For 9 crystals of space group Pm, the volume per atom, formation energy and density were calculated with optB88-vdW using CP2K, and the results are gathered in the following table. The mean atomic mass requires no calculation, since it is fixed by the chemical formula alone.

| crystal | volume per atom (Å³) | mean atomic mass (u) | formation energy (eV/atom) | density (g/cm³) |
|---|---|---|---|---|
| TaPtTe2Se2 | 25.842 | 131.53 | −0.40 | 8.452 |
| Zr3WTe7Se | 30.265 | 119.14 | −0.74 | 6.537 |
| Ta2W2TeSe7 | 22.936 | 117.50 | −0.62 | 8.507 |
| PdPtTe2S2 | 22.317 | 103.47 | −0.38 | 7.699 |
| Hf3WSe3S5 | 22.099 | 93.04 | −1.28 | 6.991 |
| ZrNb2IrSi4 | 15.857 | 72.70 | −0.42 | 7.613 |
| NbMoSe2S2 | 20.437 | 68.49 | −0.95 | 5.564 |
| HfTiBrN2Cl | 18.928 | 61.62 | −1.95 | 5.406 |
| AlB7As2N6 | 12.658 | 21.03 | −0.67 | 2.759 |

- There is a general tendency for the density to increase along with the formation energy: a higher formation energy usually goes together with a higher density.
- An exception can be seen in AlB7As2N6 compared with Hf3WSe3S5, since AlB7As2N6 has a higher formation energy (−0.67 eV/atom as opposed to −1.28 eV/atom) but a lower density (2.759 g/cm³ as opposed to 6.991 g/cm³).
- The comparison of PdPtTe2S2 with Ta2W2TeSe7 gives a further exception. Here the higher formation energy belongs to PdPtTe2S2 (−0.38 eV/atom, against −0.62 eV/atom for Ta2W2TeSe7), while the density of PdPtTe2S2, at 7.699 g/cm³, is lower than the 8.507 g/cm³ found for Ta2W2TeSe7.
- Taken as a group, the 4 crystals that contain tellurium show a mean formation energy of −0.54 eV/atom, compared with −1.05 eV/atom for the others.
- Of all the crystals listed, PdPtTe2S2 shows the highest formation energy (−0.38 eV/atom), while the lowest formation energy belongs to HfTiBrN2Cl (−1.95 eV/atom).